### Shear modulus, elastic constant C12 and elastic constant C44 for a set of crystals of three elements

Here you find 12 crystals of three elements with their shear modulus, elastic constant C12 and elastic constant C44, all calculated with LDA using SIESTA 5.4.2.

```
crystal               shear modulus (GPa)  C12 (GPa)  C44 (GPa)
VIrSi (half-Heusler)                   81     185.20      98.41
ZnGeN2 (R3m)                           80     126.10      71.93
LiGa2Pt (Heusler)                      34     118.48      74.33
Hg6TeS5 (P31m)                         12      61.50      10.84
BaPb2P2 (P-3m1)                         8      61.27      25.18
Ni2TeSe (P4mm)                         34      58.40      34.07
SiGe4Sn3 (P-43m)                       37      42.14      46.71
BiSbSe3 (R3m)                          30      29.16      40.23
Sb2Te2Se (R3m)                         30      26.76      45.98
Ga2TeSe (R3m)                          20      23.35      13.46
Na6BiSb (P-6m2)                        13      16.95       8.75
CsNa2As (Heusler)                       7      11.62       3.60
```

On the whole, shear modulus rises with elastic constant C44 in this table, though not in every case. Not every pair fits. The shear modulus of BaPb2P2 is lower than that of Na6BiSb (8 GPa against 13 GPa), although the elastic constant C44 of BaPb2P2 is higher (25.18 GPa against 8.75 GPa).